Worked example: elastic constant C44, band gap and volume per atom of crystals that contain sodium

In the table that follows, each of 8 crystals that contain sodium is listed with its elastic constant C44, band gap and volume per atom, as calculated in SIESTA with optB88-vdW.

```json
[
  {"crystal": "NaCu2 (cubic Laves)", "C44 (GPa)": 42.4, "band gap (eV)": 0.0, "volume per atom (Å³)": 15.508},
  {"crystal": "NaPt2 (cubic Laves)", "C44 (GPa)": 86.0, "band gap (eV)": 0.0, "volume per atom (Å³)": 18.141},
  {"crystal": "Na2Zn (I4/mcm)", "C44 (GPa)": 11.6, "band gap (eV)": 0.0, "volume per atom (Å³)": 25.203},
  {"crystal": "NaBi (P4/mmm)", "C44 (GPa)": 11.0, "band gap (eV)": 0.0, "volume per atom (Å³)": 29.071},
  {"crystal": "NaNbSe2 (P6_3/mmc)", "C44 (GPa)": 41.8, "band gap (eV)": 0.6, "volume per atom (Å³)": 20.885},
  {"crystal": "Na2O (Pn-3m)", "C44 (GPa)": 13.5, "band gap (eV)": 0.7, "volume per atom (Å³)": 21.183},
  {"crystal": "NaNbO2 (P6_3/mmc)", "C44 (GPa)": 83.7, "band gap (eV)": 1.5, "volume per atom (Å³)": 11.127},
  {"crystal": "NaBr (rock salt)", "C44 (GPa)": 9.9, "band gap (eV)": 4.3, "volume per atom (Å³)": 26.692}
]
```

The elastic constant C44 and the volume per atom tend to move in opposite directions: where the elastic constant C44 is higher, the volume per atom is usually smaller. NaPt2 and NaCu2 go against this tendency. NaPt2 has the higher elastic constant C44 (86.0 GPa against 42.4 GPa), yet its volume per atom is larger: 18.141 Å³ against 15.508 Å³. The elastic constant C44 ranges from 9.9 GPa for NaBr up to 86.0 GPa for NaPt2.